Results for crystals of space group P-4m2: bulk modulus, elastic constant C13 and elastic constant C44

The following table holds the bulk modulus, elastic constant C13 and elastic constant C44 of 10 crystals of space group P-4m2. All values come from calculations with PET-OMat-S in UPET.

| crystal | bulk modulus (GPa) | C13 (GPa) | C44 (GPa) |
|---|---|---|---|
| AlGa2InSb4 | 41.84 | 32 | 32.00 |
| Cd2TeSe | 39.56 | 34 | 19.71 |
| Si14GeSn | 80.08 | 53 | 67.26 |
| ZrHfAlAsTe2 | 83.91 | 58 | 62.66 |
| Y2FeRuSi2 | 92.24 | 61 | 41.35 |
| Zr2SiGeS2 | 120.01 | 68 | 80.63 |
| Fe2Co3Pd3 | 130.87 | 107 | 98.15 |
| MnFeNi4Pt2 | 148.30 | 111 | 118.24 |
| TiNbAl3Co3 | 146.76 | 116 | 79.07 |
| ScAlGa2N4 | 162.28 | 124 | 83.57 |

Crystals with a higher elastic constant C13 mostly have a higher bulk modulus as well. Cd2TeSe departs from this tendency. Its elastic constant C13 is higher than that of AlGa2InSb4 (34 GPa against 32 GPa), but its bulk modulus is lower (39.56 GPa against 41.84 GPa). Among the crystals, ScAlGa2N4 reaches the highest elastic constant C13 with 124 GPa, while AlGa2InSb4 shows the lowest elastic constant C13 with 32 GPa.